For 14 crystals of space group Cm, the formation energy, density and minimum direct gap were calculated with PBE using VASP, and the results are collected in the table below.

| crystal | formation energy (eV/atom) | density (g/cm³) | minimum direct gap (eV) |
|---|---|---|---|
| Sc2InBN4 | −0.7748 | 3.92 | 0.8 |
| Sc5InN6 | −1.4641 | 4.24 | 1.8 |
| SiGe2PbS5 | −0.2645 | 4.34 | 1.2 |
| Ag2P2Te3S3 | −0.0049 | 4.38 | 0.8 |
| Zn4Se3S | −0.7188 | 4.84 | 1.3 |
| Ca2Mg4Bi3P | −0.6173 | 4.90 | 0.5 |
| Zn6Al3GaO12 | −1.9435 | 5.01 | 1.4 |
| Ge2Sb2Te3S2 | −0.0772 | 5.08 | 0.4 |
| LuNb2AlO8 | −2.9274 | 5.22 | 3.4 |
| ScAl2In3N6 | −0.6231 | 5.26 | 1.2 |
| LaY2ScO6 | −3.4647 | 5.35 | 3.4 |
| AlGa4N5 | −0.6461 | 5.41 | 2.0 |
| Zn3HgTe2SeS | −0.4497 | 5.82 | 0.3 |
| LuIn3O6 | −2.0298 | 7.38 | 1.6 |

Crystals with a higher formation energy tend, on the whole, to have a smaller minimum direct gap. An exception is Ag2P2Te3S3 compared with Zn3HgTe2SeS: although the formation energy of Ag2P2Te3S3 is higher (−0.0049 eV/atom against −0.4497 eV/atom), its minimum direct gap is larger (0.8 eV against 0.3 eV). The 4 crystals that contain oxygen have a mean formation energy of −2.5913 eV/atom, against −0.5640 eV/atom for the rest. The highest formation energy in the table belongs to Ag2P2Te3S3 (−0.0049 eV/atom). The lowest formation energy belongs to LaY2ScO6 (−3.4647 eV/atom).